# Table of minimum direct gap and electron affinity: films that contain aluminium

This table holds the minimum direct gap and electron affinity of 7 films that contain aluminium, calculated with PBE+D3(BJ) in Quantum ESPRESSO 7.5. Structure relaxation was done earlier, with PBEsol.

```
crystal            crystal structure    film  minimum direct gap (eV)  electron affinity (eV)
Al2AsP(11-20)                    R3m   5.9 Å                     0.31                   5.134
InAlN2(11-20)                   P3m1   8.3 Å                     1.03                   4.255
AlIn2Sb2As(11-20)               P3m1  11.1 Å                     0.76                   4.035
Al4C3(11-20)                    R-3m   8.3 Å                     1.20                   3.775
Al2O3(010)                      Pbcn   4.8 Å                     2.44                   3.769
AlInP2(11-20)                    R3m   4.0 Å                     2.16                   3.692
AlCuTe2(110)                   I-42d   4.2 Å                     1.78                   3.672
```

- The minimum direct gap ranges from 0.31 eV for Al2AsP(11-20) to 2.44 eV for Al2O3(010).
- On the whole, the electron affinity is smaller where the minimum direct gap is larger.
- I note Al2O3(010) against AlCuTe2(110) as an exception: the minimum direct gap is 2.44 eV vs. 1.78 eV, so the minimum direct gap of Al2O3(010) is larger, while its electron affinity, 3.769 eV, is larger than the 3.672 eV I get for AlCuTe2(110).